# Crystals of four elements and their shear modulus and volume per atom

The calculations cover 8 crystals of four elements. They were run with PET-OMat-S in UPET. The table collects the resulting shear modulus and volume per atom.

\begin{tabular}{lrr}
\hline
crystal & shear modulus (GPa) & volume per atom (Å³) \\
\hline
BaMgCd4Sb4 (P2/m) & 10.7 & 30.57 \\
Mg2Hg2SeS3 (P3m1) & 16.9 & 25.90 \\
MgCo2Sn2S2 (C2/m) & 33.5 & 17.77 \\
V2AuRuO7 (C2) & 40.3 & 13.37 \\
Co2PtIrSi4 (Pm) & 85.2 & 13.28 \\
Zn3GaNi3As (Amm2) & 29.7 & 13.24 \\
TiCo3Rh3Mo (P4mm) & 126.6 & 12.93 \\
Na3As2PH18 (P-3m1) & 7.2 & 9.51 \\
\hline
\end{tabular}

BaMgCd4Sb4 has the largest volume per atom here, 30.57 Å³. Na3As2PH18 has the smallest, 9.51 Å³. Compare the shear modulus with the volume per atom. No clear pattern connects the two in this table. Split the table into two groups. The 3 crystals that contain magnesium average 24.75 Å³ in volume per atom. The rest average 12.47 Å³.